**The volume per atom, formation energy and density of states near the Fermi level of crystals that contain yttrium**

For 10 crystals that contain yttrium, we calculated the volume per atom, formation energy and density of states near the Fermi level with optB86b-vdW in VASP, and the results are listed in the table. The mean atomic mass in the table is not a calculated result. It follows directly from the chemical formula.

\begin{tabular}{lrrrr}
\hline
crystal & volume per atom (Å³) & formation energy (eV/atom) & DOS within 0.2 eV of the Fermi level (states/eV per atom) & mean atomic mass (u) \\
\hline
YZrN2 (R-3m) & 13.044 & -2.0144 & 0.240 & 52.04 \\
Y3InO (Pm-3m) & 21.357 & -1.5772 & 0.574 & 79.51 \\
Y3GaO (Pm-3m) & 20.330 & -1.5544 & 0.543 & 70.49 \\
Y3AlO (Pm-3m) & 20.741 & -1.5113 & 0.575 & 61.94 \\
Y3ScO (Pm-3m) & 22.475 & -1.2368 & 1.196 & 65.53 \\
YPt6B2 (P6/mmm) & 16.413 & -0.6502 & 0.291 & 142.33 \\
Y3Mg2Sn (P-3m1) & 26.081 & -0.3747 & 0.732 & 72.34 \\
Y3Mg2In (P-3m1) & 26.291 & -0.2816 & 0.942 & 71.69 \\
Y3Mg2Al (P-3m1) & 25.295 & -0.2351 & 0.981 & 57.05 \\
Y3Mg2Zn (P-3m1) & 25.103 & -0.1708 & 1.183 & 63.45 \\
\hline
\end{tabular}

The highest density of states near the Fermi level in the table belongs to Y3ScO, at 1.196 states/eV per atom, and the lowest to YZrN2, at 0.240 states/eV per atom. A larger volume per atom usually goes with a higher density of states near the Fermi level in this table. This is a tendency, and it has exceptions. A counterexample is Y3Mg2Sn, which has a larger volume per atom than Y3ScO (26.081 Å³ against 22.475 Å³) and still a density of states near the Fermi level that is lower (0.732 states/eV per atom against 1.196 states/eV per atom).